Consider 17 crystals that contain molybdenum. For each of them, Poisson's ratio, elastic constant C13 and minimum optical phonon frequency were calculated with SevenNet-0, using SevenNet 0.13.0, and the results are collected in the table.

```
crystal,structure,Poisson's ratio,C13 (GPa),min. optical phonon at Γ (cm⁻¹)
WMo6,R-3,0.48,260,79.1
Cr2MoN3,P-3m1,0.45,290,-38.2
Nb4WMo5,P4/mmm,0.44,197,37.1
Ta2Mo3,I4/mmm,0.42,200,76.5
Nb2Mn3Mo,R-3m,0.40,170,66.7
HfNbMoC,P-6m2,0.38,128,35.5
Hf2MoCN2,P-3m1,0.38,275,86.3
TiMoSi,P-62m,0.37,133,100.2
TiTaCo9Mo,P4mm,0.37,181,78.9
TaWMoAs3,P3m1,0.37,138,69.5
Ti2MoGe2,P4/mbm,0.36,115,65.6
NbAlMoC,P-6m2,0.36,120,48.4
Al2RuMo5,P-4m2,0.36,161,114.4
Nb2Fe3Mo,R-3m,0.35,128,86.4
HfMoCN,I-4m2,0.34,129,69.5
TaNbMoP3,R3,0.33,173,87.1
MoTeO6,P4mm,0.25,36,-116.5
```

Of all entries, Cr2MoN3 shows the highest elastic constant C13 (290 GPa), while MoTeO6 shows the lowest (36 GPa). Next, set Poisson's ratio against elastic constant C13. On the whole, the crystals with a higher Poisson's ratio are those with a higher elastic constant C13. HfNbMoC runs against this trend. Its Poisson's ratio is higher than that of TaNbMoP3 (0.38 against 0.33), yet its elastic constant C13 is lower (128 GPa against 173 GPa). Splitting the table helps. For the 3 crystals that contain nitrogen, the mean elastic constant C13 is 231 GPa, and for the remaining ones it is 153 GPa.

Before reading the table further, recall the convention: a phonon frequency listed as negative is imaginary. Such a frequency tells us that this form of the structure is not stable.